The values below were calculated, not measured. They cover change in volume per atom and distance to the site's neighbours for 12 point defects in crystals that contain tin and were obtained with MACE-MPA-0 in MACE.

| crystal | crystal structure | defect | change in volume (%) | mean distance to neighbours (Å) |
|---|---|---|---|---|
| Cu2ZnSnSe4 | I-4 | 12.5% Cr | -0.783 | 2.449 |
| Si3Ge9Sn4 | P3m1 | 8.33% In | 0.126 | 2.620 |
| NaSnN | P6_3mc | 12.5% Sb | 0.392 | 2.202 |
| Cu3Ag3Sn2 | Pmm2 | 12.5% In | 0.576 | 2.934 |
| Cu4SnP10 | R3m | Se-doped, cell of 30 atoms | 0.942 | 2.414 |
| Sn2PbTeSe2 | P2_1 | Au-doped, cell of 24 atoms | 1.138 | 3.142 |
| Ge3Sn3N8 | Pm | 12.5% C | 1.355 | 2.049 |
| Si2Ge2SnC | P3m1 | Bi-doped, −2% biaxial strain in the (0001) plane, cell of 24 atoms | 1.746 | 2.612 |
| Si2Ge3Sn2C | R3m | Bi-doped, cell of 32 atoms | 2.448 | 2.701 |
| SrSnO3 | Pnma | 25% In | 2.742 | 2.180 |
| SnAs | rock salt | 12.5% Sb | 2.953 | 2.973 |
| SnO2 | P4_2/mnm | Ca-doped, cell of 24 atoms | 3.825 | 2.260 |

Of the crystals listed, Au-doped Sn2PbTeSe2 had the largest distance to the site's neighbours, 3.142 Å, and Ge3Sn3N8 with 12.5% C the smallest distance to the site's neighbours, 2.049 Å. The data gave no sign of a clear link between distance to the site's neighbours and change in volume per atom. A similar distance to the site's neighbours (2.934 Å for Cu3Ag3Sn2 with 12.5% In, 2.973 Å for SnAs with 12.5% Sb) did not mean a similar change in volume per atom, which came out as 0.576 % and 2.953 %.